Calculated formation energy, mean nearest-neighbour distance and density for crystals of space group P4mm

This report covers 9 crystals of space group P4mm. Their formation energy, mean nearest-neighbour distance and density were obtained from SevenNet-0 calculations carried out with SevenNet 0.13.0. Unlike the other columns, the mean atomic mass needs no calculation. It follows from the formula. Calculations of this kind do not tell us whether all of these crystals can actually be made. Some of them exist only on paper.

| crystal | mean atomic mass (u) | formation energy (eV/atom) | mean nearest-neighbour distance (Å) | density (g/cm³) |
|---|---|---|---|---|
| Ca2Al3As3 | 48 | -0.46 | 2.7820 | 3.8 |
| CoNi3Si2Ge2 | 55 | -0.32 | 2.3611 | 7.3 |
| BaZrHfPbO6 | 71 | -2.92 | 2.2166 | 7.9 |
| KSnO3 | 41 | -1.29 | 2.1857 | 3.9 |
| NaHf2BiO6 | 68 | -2.68 | 2.1122 | 8.0 |
| NaSnO3 | 38 | -1.22 | 2.1103 | 4.1 |
| BaSrTi2O6 | 42 | -3.16 | 2.0791 | 5.3 |
| TiSnPb2O6 | 68 | -1.89 | 2.0602 | 7.5 |
| LiSnO3 | 35 | -1.32 | 2.0521 | 4.2 |

Among these crystals, Ca2Al3As3 has the lowest density, 3.8 g/cm³, while NaHf2BiO6 has the highest density, 8.0 g/cm³. Most crystals with a higher density also show a higher mean atomic mass, but this holds as a tendency rather than a rule. An example that breaks the trend is LiSnO3, which has a higher density than Ca2Al3As3 (4.2 g/cm³ and 3.8 g/cm³) but a mean atomic mass that is lower (35 u and 48 u). The atoms of Ca2Al3As3 occupy 21.225 Å³ each on average, against 13.712 Å³ for LiSnO3. That extra room is enough to make Ca2Al3As3 less dense, despite its heavier atoms. Along the series LiSnO3 4.2 g/cm³, NaSnO3 4.1 g/cm³, KSnO3 3.9 g/cm³, only one element changes, moving down a group of the periodic table, and the density falls at each step.